Calculated density of states near the Fermi level and Fermi velocity of crystals that contain rhenium

With LDA (VWN) in FLEUR, the density of states near the Fermi level and Fermi velocity were calculated for 8 crystals that contain rhenium. The table collects the results. These calculations start from structures that had already been relaxed with PBEsol. No calculation is needed for the mean atomic mass, which follows from the formula alone.

| crystal | structure | DOS within 0.2 eV of the Fermi level (states/eV per atom) | mean Fermi velocity (×10⁵ m/s) | mean atomic mass (u) |
|---|---|---|---|---|
| Nb2VRe | P2/m | 0.74 | 5.2 | 106 |
| ReGe2 | I4/mmm | 0.52 | 5.8 | 110 |
| ReMo2 | Fmmm | 0.89 | 6.6 | 126 |
| Zn2AuRe | P4/mmm | 0.57 | 4.5 | 128 |
| RuRe | R-3m | 0.98 | 5.7 | 144 |
| NiReBi | half-Heusler | 1.93 | 1.6 | 151 |
| NbRe3 | P4/mmm | 0.90 | 5.4 | 163 |
| Re2W | Fmmm | 0.91 | 6.7 | 185 |

On the whole, density of states near the Fermi level follows mean atomic mass: where the mean atomic mass is higher, the density of states near the Fermi level tends to be higher. One exception is NbRe3: its mean atomic mass is higher than that of RuRe (163 u against 144 u), yet its density of states near the Fermi level is lower, at 0.90 states/eV per atom against 0.98 states/eV per atom. At the top end of the density of states near the Fermi level range stands NiReBi with 1.93 states/eV per atom. The bottom end is ReGe2 with 0.52 states/eV per atom.